## Crystals that contain lead compared by degrees of spin polarisation near the Fermi level

r2SCAN calculations in VASP 6.6.1 gave the degrees of spin polarisation near the Fermi level listed here for 9 crystals that contain lead. The geometries come from an earlier relaxation with PBEsol. Unlike the other columns, the mean atomic mass is fixed by the formula.

```
crystal	structure	degree of spin polarisation (%)	mean atomic mass (u)
ZrRuPb2O6	P4/mmm	91.0	70
RuSnPb2O6	P4/mmm	88.2	73
TaFePb2O6	P4/mmm	55.3	75
Mn2GaNi4Pb	R-3m	19.9	78
Mn2Cu2PbAs	P4mm	9.8	87
CoPb3S4	Cmmm	67.7	101
FeSnPb	Ima2	18.3	127
MnFePb4	I422	23.1	157
VPb3	Pm-3n	11.8	168
```

- At the extremes of degree of spin polarisation near the Fermi level stand ZrRuPb2O6 with 91.0 % and Mn2Cu2PbAs with 9.8 %.
- In most pairs of crystals, the one with the higher mean atomic mass has the lower degree of spin polarisation near the Fermi level.
- MnFePb4 goes against this: its mean atomic mass is higher than that of Mn2Cu2PbAs (157 u against 87 u), yet its degree of spin polarisation near the Fermi level is higher (23.1 % against 9.8 %).
- For the 3 crystals that contain oxygen, the degree of spin polarisation near the Fermi level averages 78.2 %. For the others it averages 25.1 %.